For 14 crystals of space group Pmm2 that contain phosphorus, the minimum direct gaps were computed at the PBE level with GPAW. The table gives the results. The crystal structures had been relaxed with PBEsol before these calculations. Mean atomic masses are taken from the formulas and do not depend on the calculations.

\begin{tabular}{lrr}
\hline
crystal & mean atomic mass (u) & minimum direct gap (eV) \\
\hline
Al5InAs4P2 & 50.9 & 1.411 \\
GaInAsP & 72.6 & 0.365 \\
AlGa3P4 & 45.0 & 1.635 \\
AlGaSbP & 62.4 & 0.429 \\
GaIn3AsP3 & 72.8 & 0.476 \\
Al2Ga4AsP5 & 46.9 & 1.585 \\
Al2In2AsP3 & 56.4 & 1.363 \\
Al5InP6 & 36.3 & 1.427 \\
Ga2In2AsP3 & 67.1 & 0.633 \\
Al4As3P & 45.5 & 1.407 \\
Al2In4As3P3 & 69.2 & 0.714 \\
Al2In4AsP5 & 61.9 & 1.144 \\
Ga4SbAs2P & 72.7 & 0.315 \\
Ga8SbAs6P & 72.5 & 0.423 \\
\hline
\end{tabular}

AlGa3P4 reaches the largest minimum direct gap in the table (1.635 eV), while Ga4SbAs2P has the smallest (0.315 eV). Crystals with a higher mean atomic mass mostly have a smaller minimum direct gap. GaIn3AsP3 and GaInAsP go against this tendency. GaIn3AsP3 has the higher mean atomic mass (72.8 u against 72.6 u), yet its minimum direct gap, 0.476 eV, is larger than that of GaInAsP, 0.365 eV. A further exception is Al2In4As3P3: its mean atomic mass of 69.2 u is higher than the 62.4 u of AlGaSbP, yet its minimum direct gap (0.714 eV) is larger than that of AlGaSbP (0.429 eV). The mean minimum direct gap is 1.235 eV for the 9 crystals that contain aluminium and 0.442 eV for the remaining ones.